Electron affinity and band gap of sheets that contain antimony

Listed: 8 sheets that contain antimony, with their electron affinity and band gap from HSE06+D3(BJ) calculations in VASP 6.6.1. Before these calculations, the structures had been relaxed with PBE+D3(BJ).

```
crystal           form  electron affinity (eV)  band gap (eV)
Sb2Te2Se  single layer                   4.137           0.99
Sb2Te3        3 layers                   4.349           0.41
Bi3SbTe6      2 layers                   4.337           0.79
BiSb3Te6  single layer                   4.146           1.12
Sb2Se3        2 layers                   4.115           1.21
Sb4Se3S3      2 layers                   3.996           1.48
BiSbS3        2 layers                   4.998           1.07
BiSbBr6       2 layers                   4.098           3.15
```

Crystals with a larger band gap mostly have a smaller electron affinity. An exception: the band gap of BiSbS3 is larger than that of Bi3SbTe6 (1.07 eV against 0.79 eV), but its electron affinity is larger (4.998 eV against 4.337 eV). Range of the electron affinity: from 3.996 eV for Sb4Se3S3 to 4.998 eV for BiSbS3.